## Oxygen vacancies in crystals that contain oxygen: outward shift of the neighbours, gap between filled and empty levels and defect formation energy

The table lists the outward shift of the neighbours, gap between filled and empty levels and defect formation energy of 7 oxygen vacancies in crystals that contain oxygen, calculated with PBEsol in VASP 6.6.1.

\begin{tabular}{lrrrrr}
\hline
crystal & crystal structure & defect & mean outward shift of neighbours (Å) & gap between filled and empty levels (eV) & defect formation energy (eV) \\
\hline
LiGaSiO4 & C2/m & O vacancy (4-fold site), cell of 27 atoms & -0.167 & 2.6 & 5.218 \\
Zn2Al3GaO8 & R-3m & O vacancy (next to 2 Al, 1 Ga and 1 Zn), cell of 27 atoms & -0.095 & 2.3 & 5.510 \\
AlGa3O6 & Cm & O vacancy (site 2 of 6), cell of 29 atoms & -0.086 & 2.8 & 4.232 \\
Mg3ZnO4 & Pmm2 & O vacancy (site 2 of 4), +0.75\% biaxial strain in the (010) plane, cell of 31 atoms & -0.045 & 1.6 & 5.106 \\
TiCoCuO4 & Imma & O vacancy (next to 2 Co, 1 Cu and 1 Ti), cell of 27 atoms & -0.020 & 0.2 & 3.716 \\
Mg4ZnO5 & R-3m & O vacancy (site 2 of 3), cell of 39 atoms & 0.014 & 1.0 & 6.854 \\
ScTaO4 & Cmmm & O vacancy (next to 1 Sc and 2 Ta), −1.6\% biaxial strain in the (001) plane, cell of 23 atoms & 0.018 & 0.1 & 6.386 \\
\hline
\end{tabular}

Of the crystals in the table, the O vacancy in ScTaO4 has the largest outward shift of the neighbours (0.018 Å) and the O vacancy in LiGaSiO4 the smallest outward shift of the neighbours (-0.167 Å). With some exceptions, the crystals with a larger gap between filled and empty levels are those with a smaller outward shift of the neighbours. One deviation concerns the O vacancy in AlGa3O6 and the O vacancy in LiGaSiO4: with 2.8 eV against 2.6 eV, the O vacancy in AlGa3O6 has the larger gap between filled and empty levels, yet its outward shift of the neighbours, -0.086 Å, is larger than the -0.167 Å of the O vacancy in LiGaSiO4.

All defects are neutral, and their energies refer to atoms exchanged with the pure elements.